Computed gap between filled and empty levels and defect formation energy of tellurium vacancies in crystals that contain selenium

The following gap between filled and empty levels and defect formation energy values were obtained from GPAW calculations with PBE. The set comprised 19 tellurium vacancies in crystals that contain selenium.

```
crystal      crystal structure                                                defect  gap between filled and empty levels (eV)  defect formation energy (eV)
Zn3TeSeS                  P3m1                          Te vacancy, cell of 23 atoms                                       0.9                         2.651
Sb2As2Te5Se                 Cm            Te vacancy (site 3 of 5), cell of 29 atoms                                       0.2                         1.231
GeBi2Te2Se2                  –     Te vacancy (6-fold site), sheet, cell of 27 atoms                                       0.2                         1.399
BiSb3Te3Se3                 P1  Te vacancy (next to 1 Bi and 2 Sb), cell of 29 atoms                                       0.2                         1.174
MgCd2Te2Se                P3m1           Te vacancy (next to 4 Cd), cell of 23 atoms                                       1.1                         2.427
GaSb3Te4Se2                  –     Te vacancy (site 2 of 4), sheet, cell of 19 atoms                                       0.4                         0.959
Cd5Te3Se2                   Cm            Te vacancy (site 2 of 3), cell of 29 atoms                                       0.9                         2.388
CdHgTeSe                   R3m                          Te vacancy, cell of 27 atoms                                       0.7                         1.504
Sb4Te5Se                    Cm            Te vacancy (site 5 of 5), cell of 29 atoms                                       0.3                         1.375
Sb2Te2Se                    Pm            Te vacancy (site 1 of 4), cell of 29 atoms                                       0.3                         1.202
Cd2TeSe                   P3m1                          Te vacancy, cell of 35 atoms                                       0.6                         2.201
Zn3Te2Se                Cmc2_1            Te vacancy (site 2 of 2), cell of 23 atoms                                       1.1                         2.874
Cd8Te6SeS                 Pmm2            Te vacancy (site 3 of 3), cell of 31 atoms                                       1.0                         2.335
Cd4TeSe3                  P3m1                          Te vacancy, cell of 31 atoms                                       0.6                         2.286
Cd4Te2SeS                 P3m1            Te vacancy (site 1 of 2), cell of 31 atoms                                       0.5                         2.444
Sb6Te8Se                    Cm            Te vacancy (site 2 of 8), cell of 29 atoms                                       0.2                         1.395
Zn6Te2Se3S                P3m1            Te vacancy (site 1 of 2), cell of 35 atoms                                       0.3                         2.517
Mg4TeSeS2                 P3m1                          Te vacancy, cell of 31 atoms                                       1.2                         2.760
HfTeSe                       –                   Te vacancy, sheet, cell of 35 atoms                                       0.0                         2.186
```

As a rule, where the defect formation energy was higher, the gap between filled and empty levels was larger too. Against the tendency, the Te vacancy in HfTeSe shows a higher defect formation energy than the Te vacancy in GaSb3Te4Se2 (2.186 eV vs. 0.959 eV), while its gap between filled and empty levels is smaller (0.0 eV vs. 0.4 eV). Defect energies were computed for neutral defects, with atoms exchanged against the pure elements.